For 17 crystals of three elements, we collect here the band gaps as calculated with LDA using FLEUR. Before these calculations, all structures were relaxed with HSE06+D3. The mean atomic mass is not a calculated result but follows directly from the chemical formula.

<table>
<tr><th>crystal</th><th>mean atomic mass (u)</th><th>band gap (eV)</th></tr>
<tr><td>ZrTiS6 (Pm)</td><td>41</td><td>0.44</td></tr>
<tr><td>Cu2GeCl6 (R-3)</td><td>46</td><td>0.61</td></tr>
<tr><td>ZrCu2Cl6 (R-3)</td><td>48</td><td>1.61</td></tr>
<tr><td>Cu2SnCl6 (R-3)</td><td>51</td><td>0.77</td></tr>
<tr><td>Mg2Al2Se5 (P-3m1)</td><td>55</td><td>1.10</td></tr>
<tr><td>MgAl2Se4 (R-3m)</td><td>56</td><td>1.00</td></tr>
<tr><td>Zr3SeS5 (R3)</td><td>57</td><td>0.79</td></tr>
<tr><td>Ca2Al2Se5 (P-3m1)</td><td>59</td><td>0.60</td></tr>
<tr><td>Mo2SeS3 (Pm)</td><td>61</td><td>0.87</td></tr>
<tr><td>ScSiSe3 (P-31m)</td><td>62</td><td>1.09</td></tr>
<tr><td>Zn2Al2Se5 (P-3m1)</td><td>64</td><td>0.31</td></tr>
<tr><td>P2Te2S (R-3m)</td><td>70</td><td>0.36</td></tr>
<tr><td>Al2Cd2Se5 (P-3m1)</td><td>75</td><td>0.26</td></tr>
<tr><td>Sb2TeSe2 (R-3m)</td><td>106</td><td>0.42</td></tr>
<tr><td>Bi4P2Se3 (P-3m1)</td><td>126</td><td>0.29</td></tr>
<tr><td>Bi4As2Se3 (P-3m1)</td><td>136</td><td>0.29</td></tr>
<tr><td>Bi4Sb2Se3 (P-3m1)</td><td>146</td><td>0.36</td></tr>
</table>

In this set the band gap and the mean atomic mass pull in opposite directions: where the band gap is larger, the mean atomic mass is mostly lower. Not every crystal follows this pattern. Compare ScSiSe3 and ZrTiS6, whose band gap values are 1.09 eV and 0.44 eV, respectively. Although the band gap of ScSiSe3 is larger, its mean atomic mass (62 u) is higher than that of ZrTiS6 (41 u). We see a further exception when comparing MgAl2Se4 with Cu2GeCl6. The band gap is larger for MgAl2Se4 than for Cu2GeCl6 (1.00 eV and 0.61 eV), whereas the mean atomic mass of MgAl2Se4, 56 u, is higher than the 46 u of Cu2GeCl6.